The table covers 6 crystals of space group P3_121. Each row gives the volume per atom and maximum zone-centre phonon frequency without LO shift as calculated with SevenNet-l3i5 in SevenNet 0.13.0.

| crystal | volume per atom (Å³) | max. phonon at Γ, no LO shift (cm⁻¹) |
|---|---|---|
| BeCl2 | 21.74 | 558 |
| BeBr2 | 26.86 | 558 |
| GaBiO4 | 17.12 | 673 |
| BeF2 | 11.54 | 821 |
| GaSbO4 | 16.38 | 823 |
| BeH2 | 7.52 | 1950 |

BeBr2 has the largest volume per atom in the table at 26.86 Å³, and BeH2 the smallest volume per atom at 7.52 Å³. There is a tendency for the maximum zone-centre phonon frequency without LO shift to be lower where the volume per atom is larger. Compare GaSbO4 with BeF2: at 16.38 Å³ against 11.54 Å³, the volume per atom of GaSbO4 is larger, while its maximum zone-centre phonon frequency without LO shift of 823 cm⁻¹ is higher than the 821 cm⁻¹ of BeF2.